Below you'll find the minimum direct gap, surface energy and ionisation energy of 9 films with (11-20) faces. Everything was calculated in CP2K 2026.2 at the PBE+D4 level.

```
crystal,crystal structure,film,minimum direct gap (eV),surface energy (J/m²),ionisation energy (eV)
CaCdF4(11-20),R-3m,3.8 Å,4.24,0.61,7.493
KBrO3(11-20),R3m,11.8 Å,3.71,0.23,6.446
Li4SeS(11-20),R-3m,4.2 Å,3.27,0.57,5.215
ZnCdTe2(11-20),P3m1,4.5 Å,2.63,0.31,5.595
BP(11-20),wurtzite,8.0 Å,1.69,2.13,5.761
B2SbAs(11-20),R3m,3.5 Å,1.56,1.19,4.953
CdSe(11-20),wurtzite,10.8 Å,1.44,0.41,5.815
GaInSbN(11-20),P3m1,3.9 Å,1.35,0.41,4.909
AlGaInAs3(11-20),P3m1,8.2 Å,1.19,0.75,5.057
```

CaCdF4(11-20) has the largest minimum direct gap here, 4.24 eV. At the other end is AlGaInAs3(11-20), with 1.19 eV. In most cases, a crystal with a larger minimum direct gap also has a higher ionisation energy. One exception is Li4SeS(11-20) against CdSe(11-20): Li4SeS(11-20) has the larger minimum direct gap (3.27 eV versus 1.44 eV), but its ionisation energy is lower, 5.215 eV versus 5.815 eV.